A computational survey of mean nearest-neighbour distance and surface energy in films that contain tin

The following table summarizes calculated mean nearest-neighbour distance and surface energy for 13 films that contain tin. The calculations employed SevenNet-0 as implemented in SevenNet 0.13.0.

```
crystal          crystal structure    film  mean nearest-neighbour distance (Å)  surface energy (J/m²)
TiFe2Sn(110)               Heusler   8.4 Å                                 2.52                  1.524
Sn3N4(0001)                 P6_3/m   6.9 Å                                 2.03                  1.390
CoSn(10-10)                 P6/mmm   6.0 Å                                 2.54                  1.368
SnO2(001)                     Pbcn  13.1 Å                                 2.05                  1.323
NiCu2Sn(010)                P2_1/m   4.3 Å                                 2.53                  0.929
In2SiSnO7(010)                  Cm  13.3 Å                                 1.85                  0.913
Cu2AgAuSn2(100)               I4mm   4.2 Å                                 2.65                  0.662
Ni3CuSn2(11-20)              P-6m2   6.5 Å                                 2.52                  0.632
Ni3Sn2Sb2(001)                C2/m  10.4 Å                                 2.55                  0.480
GeSn(100)                     Fmmm  11.0 Å                                 2.75                  0.234
SnP(001)                 rock salt   5.6 Å                                 2.59                  0.204
AuSn4(110)                    Ccce   5.7 Å                                 2.81                  0.190
NiAuSn8(010)                  C222  17.5 Å                                 2.73                  0.153
```

The data indicate an inverse tendency: where the surface energy is higher, the mean nearest-neighbour distance is mostly smaller. A counterexample is given by TiFe2Sn(110) and In2SiSnO7(010). With a surface energy of 1.524 J/m², TiFe2Sn(110) exceeds In2SiSnO7(010) (0.913 J/m²) in this respect, but its mean nearest-neighbour distance, 2.52 Å, is larger than the 1.85 Å found for In2SiSnO7(010). The largest mean nearest-neighbour distance in the table, 2.81 Å, belongs to AuSn4(110), and the smallest, 1.85 Å, to In2SiSnO7(010).